Computed values of elastic constant C11, elastic constant C44 and Poisson's ratio, crystals with the zinc-blende structure

The table below lists 9 crystals with the zinc-blende structure with their elastic constant C11, elastic constant C44 and Poisson's ratio. All values were calculated with CHGNet 0.3.0 in the chgnet package.

```
crystal	C11 (GPa)	C44 (GPa)	Poisson's ratio
GeC	220.4	40.37	0.4400
AlP	101.7	8.54	0.4615
CdSe	62.5	17.65	0.3754
MgTe	62.4	6.89	0.4540
AlAs	60.4	9.35	0.4508
CdS	44.4	9.87	0.4361
GaSb	41.6	6.28	0.4296
TlAs	32.2	4.83	0.4626
CdTe	29.3	3.00	0.4582
```

- GeC has the highest elastic constant C44 of all entries (40.37 GPa), while CdTe has the lowest (3.00 GPa).
- On the whole, a higher elastic constant C44 tends to come with a higher elastic constant C11.
- An exception: CdS has an elastic constant C44 of 9.87 GPa and AlP one of 8.54 GPa, so the elastic constant C44 of CdS is higher. Even so, the elastic constant C11 of CdS (44.4 GPa) is lower than that of AlP (101.7 GPa).
- Going down the group in the series CdS 9.87 GPa, CdSe 17.65 GPa, CdTe 3.00 GPa, the elastic constant C44 does not change in one direction only.